Here are Young's modulus, maximum zone-centre phonon frequency without LO shift and longitudinal speed of sound for 12 elemental crystals. Every value was calculated with PBEsol, using VASP.

| crystal | structure | Young's modulus (GPa) | max. phonon at Γ, no LO shift (cm⁻¹) | longitudinal speed of sound (km/s) |
|---|---|---|---|---|
| Te | P3_221 | 58.17 | 125.6 | 3.21 |
| Sb | R-3m | 72.08 | 139.7 | 3.49 |
| Ir | R-3m | 494.07 | 195.0 | 5.34 |
| Rh | R-3m | 360.59 | 236.4 | 6.17 |
| Rh | P6_3/mmc | 393.53 | 253.0 | 6.30 |
| Mg | P6_3/mmc | 48.58 | 254.4 | 5.92 |
| Ge | P4_32_12 | 113.47 | 283.4 | 4.59 |
| Ge | Cmcm | 93.43 | 304.2 | 4.72 |
| Nb | Fd-3m | 137.14 | 354.5 | 5.43 |
| Si | Ia-3 | 148.37 | 457.4 | 8.12 |
| Be | hcp | 330.79 | 699.3 | 13.23 |
| C | Ia-3 | 1114.44 | 1328.5 | 17.59 |

For Te the longitudinal speed of sound is 3.21 km/s, the lowest in the set, whereas C reaches 17.59 km/s, the highest. In general, a higher longitudinal speed of sound comes with a higher maximum zone-centre phonon frequency without LO shift in this table. An exception shows up with Rh (R-3m), whose longitudinal speed of sound of 6.17 km/s is higher than that of Ge (Cmcm) (4.72 km/s). Its maximum zone-centre phonon frequency without LO shift, 236.4 cm⁻¹, is nonetheless lower than the 304.2 cm⁻¹ of Ge (Cmcm).